### Calculated band gap, mean nearest-neighbour distance and density for crystals of space group P3m1

Calculations with PBE in GPAW 26.7.0 give the band gap, mean nearest-neighbour distance and density of the 8 crystals of space group P3m1 shown in the table.

```
crystal	band gap (eV)	mean nearest-neighbour distance (Å)	density (g/cm³)
TaNb3SiC3	0.000	2.2691	8.64
Ba3SrTaNbO9	3.148	2.1812	6.32
GeSn2Pb	0.000	2.7631	6.21
Zn5PbSe3S3	0.758	2.4465	5.00
AlGa2Sb2As	0.000	2.5877	4.80
Si2Sn	0.000	2.4899	3.83
Y2Al5BN8	1.564	1.8846	3.81
YGaP2	0.697	2.4905	3.48
```

Crystals with a larger mean nearest-neighbour distance tend to have a smaller band gap. Compare YGaP2 and TaNb3SiC3: the mean nearest-neighbour distance is 2.4905 Å for YGaP2 and 2.2691 Å for TaNb3SiC3, so YGaP2 has the larger mean nearest-neighbour distance. Its band gap, however, is larger: 0.697 eV against 0.000 eV.